**Data set on crystals of space group R3m, with mean nearest-neighbour distance, density and minimum direct gap**

This entry records mean nearest-neighbour distance, density and minimum direct gap of 16 crystals of space group R3m. The values were calculated with AM05, using SIESTA. The mean atomic mass came from the formula, not from the calculations.

```
crystal      mean nearest-neighbour distance (Å)  mean atomic mass (u)  density (g/cm³)  minimum direct gap (eV)
Pb2TeSe                                     2.97                 155.2            6.163                      1.3
MgZnTe2                                     2.70                  86.2            4.539                      1.5
CsS3Cl                                      2.54                  52.9            2.162                      1.5
MgCdS2                                      2.49                  50.2            3.430                      2.0
CuAsSe2                                     2.44                  74.1            5.047                      0.7
GaInP2                                      2.42                  61.6            4.403                      0.7
Ga2AsP                                      2.40                  61.3            4.671                      0.9
MgZn4Se2S3                                  2.39                  54.0            4.103                      1.7
MgZnSeS                                     2.39                  50.2            3.640                      2.1
SrHfO3                                      2.20                  62.8            7.543                      4.0
Ba3LaTa3O12                                 2.09                  67.7            8.183                      3.2
KNbO3                                       2.08                  36.0            4.635                      2.9
Ca3LaTa3O12                                 2.03                  52.3            6.914                      3.1
Al2O3                                       1.87                  20.4            3.692                      4.1
MgSiN2                                      1.79                  20.1            3.037                      1.4
ZnSiN2                                      1.78                  30.4            4.814                      0.8
```

In most pairs of crystals, the one with the higher mean atomic mass also had the larger mean nearest-neighbour distance. The comparison of Ba3LaTa3O12 with MgCdS2 ran the other way. With 67.7 u against 50.2 u, Ba3LaTa3O12 had the higher mean atomic mass, yet its mean nearest-neighbour distance of 2.09 Å was smaller than the 2.49 Å of MgCdS2. Likewise, SrHfO3 had a higher mean atomic mass than CsS3Cl (62.8 u against 52.9 u), while the mean nearest-neighbour distance of SrHfO3 (2.20 Å) was smaller than that of CsS3Cl (2.54 Å). The mean atomic mass was almost equal for CsS3Cl and Ca3LaTa3O12, at 52.9 u and 52.3 u, while the mean nearest-neighbour distance differed clearly, at 2.54 Å and 2.03 Å.

Calculations of this kind do not show whether all of these crystals can be made, and some of them exist only on paper.